Computed minimum direct gaps of crystals of two elements

Calculated with PBEsol0 in VASP, the minimum direct gaps of 16 crystals of two elements are collected in the table below. Relaxation of the structures had been done with PBEsol in advance. Mean atomic masses in the table follow from the formulas and are not results of the calculations.

```
crystal             minimum direct gap (eV)  mean atomic mass (u)
Au2O (Pn-3m)                            2.0                136.65
TiO2 (P3_221)                           5.9                 26.62
TiO2 (C2/m)                             5.3                 26.62
BP (zinc blende)                        5.0                 20.89
Ag2O (Pn-3m)                            1.9                 77.25
CaF2 (Pnnm)                             9.7                 26.02
BaTe (rock salt)                        3.3                132.47
ZrO2 (rutile)                           6.0                 41.07
RuP2 (Pnnm)                             2.5                 54.34
HfO2 (rutile)                           6.3                 70.16
BaS (rock salt)                         3.8                 84.70
Ta2O5 (Pmmn)                            4.8                 63.13
InAs (zinc blende)                      1.0                 94.87
GeO2 (P3_121)                           6.1                 34.88
SnO2 (Pbcn)                             3.7                 50.24
GeO2 (P4_2/mnm)                         4.1                 34.88
```

Of all entries, CaF2 has the largest minimum direct gap, at 9.7 eV, and InAs the smallest, at 1.0 eV. In most cases, the crystals whose minimum direct gap is larger have a lower mean atomic mass. Compared with GeO2 (P4_2/mnm), HfO2 has the larger minimum direct gap (6.3 eV against 4.1 eV), yet its mean atomic mass, at 70.16 u against 34.88 u, is higher. A further exception is GeO2 (P3_121): its minimum direct gap of 6.1 eV is larger than the 5.0 eV of BP, yet its mean atomic mass, 34.88 u, is higher than that of BP (20.89 u).